We report elastic constant C12, elastic constant C11 and Young's modulus of 12 crystals of space group I4/mmm, all computed with MACE-MPA-0 using MACE.

| crystal | C12 (GPa) | C11 (GPa) | Young's modulus (GPa) |
|---|---|---|---|
| Pt3Re | 239 | 461.3 | 349.6 |
| Fe2Ni3 | 80 | 318.3 | 215.0 |
| Al3Mo | 188 | 225.9 | 208.2 |
| LiNi8 | 66 | 294.5 | 197.2 |
| Ga2InC2 | 83 | 220.4 | 102.9 |
| Sc2TeO2 | 80 | 193.7 | 99.5 |
| Y2Ga5In | 26 | 114.4 | 93.8 |
| Ba3Bi2O6 | 54 | 143.3 | 88.4 |
| Sr5Se4O | 33 | 82.1 | 73.6 |
| SrMnPbBi | 22 | 51.3 | 39.4 |
| BaLaBi | 17 | 41.3 | 38.1 |
| Nb2S5 | 55 | 69.3 | 32.0 |

Crystals with a higher elastic constant C11 mostly have a higher Young's modulus as well. One departure: LiNi8 exceeds Al3Mo in elastic constant C11 (294.5 GPa against 225.9 GPa), while its Young's modulus of 197.2 GPa is lower than the 208.2 GPa of Al3Mo.

The mean Young's modulus is 55.3 GPa for the 3 crystals that contain bismuth and 152.4 GPa for all others. Pt3Re has the highest Young's modulus (349.6 GPa), Nb2S5 the lowest (32.0 GPa).